### On the band gap and ionisation energy of films with (11-20) faces

The table lists band gap and ionisation energy for 9 films with (11-20) faces, calculated with vdW-DF2 in SIESTA 5.4.2. Prior to these runs, each structure was relaxed with PBEsol.

```
crystal           crystal structure    film  band gap (eV)  ionisation energy (eV)
GaInN2(11-20)                  P3m1   8.4 Å           0.73                    5.65
Al3SbAs2(11-20)                P3m1   8.3 Å           1.13                    5.20
GaInSbAs(11-20)                 R3m  10.8 Å           0.51                    4.76
AlGaInN3(11-20)                P3m1   6.5 Å           1.16                    5.68
CsKBr2(11-20)                 P-3m1   9.4 Å           4.00                    5.70
Sc3C2F(11-20)                 P-3m1   8.3 Å           0.44                    3.04
ZnCd2HgO4(11-20)               P3m1   6.9 Å           0.81                    5.93
CsNiCl3(11-20)             P6_3/mmc  14.2 Å           0.75                    5.43
Mn2SeS(11-20)                  P3m1   4.0 Å           0.19                    4.96
```

Where the ionisation energy is higher, the band gap is usually larger too. Compared with Al3SbAs2(11-20), GaInN2(11-20) has a higher ionisation energy (5.65 eV, 5.20 eV) and still a smaller band gap (0.73 eV, 1.13 eV). Compared with AlGaInN3(11-20), ZnCd2HgO4(11-20) too has a higher ionisation energy (5.93 eV to 5.68 eV) and yet a smaller band gap (0.81 eV to 1.16 eV). Similar ionisation energy, different band gap: AlGaInN3(11-20) has 5.68 eV and 1.16 eV, CsKBr2(11-20) has 5.70 eV and 4.00 eV. With 5.93 eV, ZnCd2HgO4(11-20) tops the table in ionisation energy. At the bottom is Sc3C2F(11-20), with 3.04 eV.